Calculated electron affinity, band gap, net spin moment per atom and ionisation energy of single layers

Each of the 6 single layers in the table was calculated with HSE06 using Quantum ESPRESSO 7.5, and the columns give their electron affinity, band gap, net spin moment per atom and ionisation energy. These calculations start from structures relaxed with PBE, not with the method used for the properties themselves.

```
crystal,electron affinity (eV),band gap (eV),net moment per atom (μB),ionisation energy (eV)
CrPO4,4.96,4.255,0.50,9.211
CrI2Cl,4.82,2.238,0.75,7.059
CrPS4,4.49,2.200,0.50,6.689
CoCl2,4.46,3.688,1.00,8.146
MnI2,3.34,3.460,1.67,6.796
MnCl2,3.24,4.655,1.67,7.893
```

Although the electron affinity is almost equal for CrPS4 (4.49 eV) and CoCl2 (4.46 eV), the net spin moment per atom differs markedly, 0.50 μB against 1.00 μB. If the crystals are compared in pairs, the one with the larger electron affinity mostly has the smaller net spin moment per atom. CrI2Cl and CrPS4 go against this trend. CrI2Cl has the larger electron affinity of the two (4.82 eV against 4.49 eV), yet its net spin moment per atom, 0.75 μB, is larger than that of CrPS4, 0.50 μB. If we separate the 3 crystals that contain chromium from the others, their mean net spin moment per atom is 0.58 μB against 1.45 μB.